Point defects in crystals that contain potassium: change in volume per atom and distance to the site's neighbours

The table lists change in volume per atom and distance to the site's neighbours for 13 point defects in crystals that contain potassium. All values were calculated with MACE-MPA-0 in MACE.

```
crystal	crystal structure	defect	change in volume (%)	mean distance to neighbours (Å)
KSbO3	R-3	Mo-doped, cell of 40 atoms	0.115	2.027
KTaO3	cubic perovskite	Ti-doped, cell of 40 atoms	0.138	2.035
K2Sb4S7	C2/c	Si-doped, cell of 26 atoms	-0.097	2.157
K2MgH4	I4/mmm	Eu-doped, +3.6% biaxial strain in the (001) plane, cell of 63 atoms	-0.246	2.577
KNaLi2Se2	P4mm	25% P, +1% biaxial strain in the (001) plane	-0.056	2.662
KNaMg2As2	Pmm2	12.5% Ge, −1.5% biaxial strain in the (100) plane	0.623	2.736
KN3	I4/mcm	C-doped, +1.5% biaxial strain in the (001) plane, cell of 32 atoms	1.314	2.809
KCrS2	R-3m	Na-doped, cell of 28 atoms	-1.293	3.045
KNaCl2	P4/mmm	Te-doped, cell of 32 atoms	3.119	3.112
RbKCl2	P4/mmm	12.5% Sr	0.072	3.192
KBaNa4	P-6m2	12.5% Hf	-8.853	3.571
K4HgP2	R-3m	25% Ba, +0.8% biaxial strain in the (0001) plane	3.608	3.645
K3LiGe4	Pnma	Na-doped, cell of 32 atoms	-0.976	3.805
```

The largest distance to the site's neighbours in the table is that of Na-doped K3LiGe4, 3.805 Å. The smallest is that of Mo-doped KSbO3, 2.027 Å. In this table, the distance to the site's neighbours and the change in volume per atom show no clear relation.